## Lattice parameter a and lattice parameter b across crystals of space group Cm

For each of 10 crystals of space group Cm, the table shows the lattice parameter a and lattice parameter b. These are calculated values (revPBE, GPAW 26.7.0).

```
crystal       a (Å)   b (Å)
AlGaIn4As2P4  18.24  4.1811
AlIn3N4       12.77  3.4693
Ga8As7P       13.55  4.0866
Al8As7P       13.45  4.0579
Al5Ga3As7P    13.49  4.0702
Al6Ga2As7P    13.47  4.0666
AlIn2AsP2     18.22  4.1755
HfCd2SiO6     13.23  3.1424
GaIn2AsP2     18.27  4.1882
Al2Ga6As7P    13.52  4.0798
```

There is a clear tendency here. Where the lattice parameter b is larger, the lattice parameter a is usually larger too. Compare AlIn3N4 and HfCd2SiO6. The lattice parameter b is 3.4693 Å for AlIn3N4 and 3.1424 Å for HfCd2SiO6, so AlIn3N4 has the larger lattice parameter b. Still, its lattice parameter a of 12.77 Å is smaller than the 13.23 Å of HfCd2SiO6. The range of lattice parameter a runs from 12.77 Å for AlIn3N4 up to 18.27 Å for GaIn2AsP2.